## Computed volume per atom, refractive index at 589 nm and minimum direct gap for a set of crystals that contain boron

The table below lists the volume per atom, refractive index at 589 nm and minimum direct gap of 6 crystals that contain boron. All values were calculated with HSE06 in VASP.

| crystal | structure | volume per atom (Å³) | refractive index at 589 nm | minimum direct gap (eV) |
|---|---|---|---|---|
| ScB3N4 | P-43m | 7.744 | 2.32 | 4.850 |
| Mg3BN3 | P4/mmm | 10.624 | 2.09 | 1.564 |
| Al3B3SbP2N3 | P31m | 12.250 | 2.83 | 1.329 |
| BAs | zinc blende | 13.568 | 2.98 | 4.145 |
| BP | zinc blende | 11.533 | 2.90 | 4.383 |
| CuBSe2 | I-42d | 16.956 | 2.85 | 2.413 |

Of all crystals in the table, BAs has the highest refractive index at 589 nm, 2.98, while Mg3BN3 has the lowest refractive index at 589 nm, 2.09. It can be seen that refractive index at 589 nm and volume per atom mostly rise together: the crystals with a higher refractive index at 589 nm usually have a larger volume per atom. The trend does not hold everywhere. Compared with Mg3BN3, ScB3N4 has a higher refractive index at 589 nm (2.32 against 2.09), but its volume per atom is smaller (7.744 Å³ against 10.624 Å³). If only the 3 crystals that contain nitrogen are considered, a mean refractive index at 589 nm of 2.41 is obtained, compared with 2.91 for the remaining crystals. If Al3B3SbP2N3 is compared with CuBSe2, almost equal values of refractive index at 589 nm are found, 2.83 and 2.85. The volume per atom is clearly different, though: 12.250 Å³ and 16.956 Å³.